**Table of density, minimum direct gap and effective electron mass for crystals that contain oxygen**

For 9 crystals that contain oxygen, we calculated the density, minimum direct gap and effective electron mass with rev-vdW-DF2, running CP2K. Here is what came out.

| crystal | density (g/cm³) | minimum direct gap (eV) | electron mass (mₑ) |
|---|---|---|---|
| SrSnO3 (Imma) | 6.07 | 1.5 | 0.3 |
| HfO2 (Pca2_1) | 10.65 | 4.6 | 1.8 |
| Si3GeO8 (Cmmm) | 4.69 | 3.5 | 0.4 |
| SiO2 (Cc) | 2.29 | 5.4 | 0.5 |
| SiO2 (Fd-3m) | 1.92 | 6.7 | 1.1 |
| SiO2 (I4/mcm) | 2.61 | 5.2 | 0.5 |
| InBrO (Pmmn) | 5.29 | 1.9 | 0.2 |
| ZnSnO3 (R3c) | 6.54 | 0.9 | 0.2 |
| AlGaO3 (R3c) | 5.15 | 3.6 | 0.3 |

The density is highest for HfO2 and lowest for SiO2 (Fd-3m), with values of 10.65 g/cm³ and 1.92 g/cm³. Where the minimum direct gap is larger, the density is usually lower. Compare HfO2 with InBrO. The minimum direct gap is larger for HfO2 (4.6 eV against 1.9 eV), but the density of HfO2 is higher (10.65 g/cm³ against 5.29 g/cm³).